**Crystals of three elements compared by minimum direct gaps**

For 8 crystals of three elements, the table gives the minimum direct gaps as calculated with LDA in FLEUR MaX-R8.1. rev-vdW-DF2 supplies the relaxed structures on which these calculations rest. The formula fixes the mean atomic mass, so no calculation enters it.

| crystal | minimum direct gap (eV) | mean atomic mass (u) |
|---|---|---|
| PbSnS2 (P4mm) | 0.603 | 98 |
| Sc2Pb2Se5 (P-3m1) | 0.895 | 100 |
| WMo3O8 (P-6m2) | 1.280 | 50 |
| MgGeO2 (C2/m) | 2.676 | 32 |
| GeSnSe2 (Pmc2_1) | 0.814 | 87 |
| Ca3SnCl8 (P3m1) | 2.776 | 44 |
| GeSb2Te4 (R3m) | 0.262 | 118 |
| PtSnSe4 (P2_1/m) | 0.254 | 105 |

Crystals with a higher mean atomic mass mostly have a smaller minimum direct gap. Sc2Pb2Se5 and PbSnS2 break the tendency. The mean atomic mass is higher for Sc2Pb2Se5 (100 u, against 98 u), while the minimum direct gap is larger for Sc2Pb2Se5 (0.895 eV, against 0.603 eV).

On average, the minimum direct gap is 0.654 eV for the 3 crystals that contain selenium and 1.519 eV for the others. We find the largest minimum direct gap for Ca3SnCl8, at 2.776 eV, and the smallest minimum direct gap for PtSnSe4, at 0.254 eV.